For 13 crystals of space group R3m that contain nitrogen, the density, Debye temperature and longitudinal speed of sound given in the table were obtained from PET-OMAD-S calculations performed with UPET.

| crystal | density (g/cm³) | elastic Debye temperature (K) | longitudinal speed of sound (km/s) |
|---|---|---|---|
| Y2Sc2GaN5 | 5.63 | 588.5 | 7.407 |
| AlBN2 | 3.33 | 1094.5 | 11.586 |
| Ti3VC2N2 | 5.49 | 857.5 | 9.352 |
| Hf3VC2N2 | 12.01 | 545.4 | 6.218 |
| Sc3AlInN5 | 5.30 | 713.4 | 8.260 |
| Sc4In3N7 | 6.29 | 622.6 | 7.379 |
| InAlN2 | 5.46 | 515.0 | 6.828 |
| ZrSi4GeN8 | 4.86 | 939.4 | 10.025 |
| Y2Sc2AlN5 | 5.13 | 710.6 | 8.295 |
| GaInN2 | 6.57 | 449.7 | 6.029 |
| Ga4In3As5N2 | 5.71 | 231.5 | 4.153 |
| AlGa4P4N | 4.08 | 422.3 | 6.090 |
| Y2Sc2InN5 | 5.94 | 613.5 | 7.415 |

A higher Debye temperature is mostly found in crystals whose longitudinal speed of sound is also higher. This trend does not hold for every pair, however. Of Y2Sc2GaN5 and Sc4In3N7, Y2Sc2GaN5 has the higher longitudinal speed of sound (7.407 km/s against 7.379 km/s), yet its Debye temperature (588.5 K) is lower than that of Sc4In3N7 (622.6 K). The series Y2Sc2AlN5 710.6 K, Y2Sc2GaN5 588.5 K, Y2Sc2InN5 613.5 K shows a Debye temperature that rises at some steps down the group and falls at others.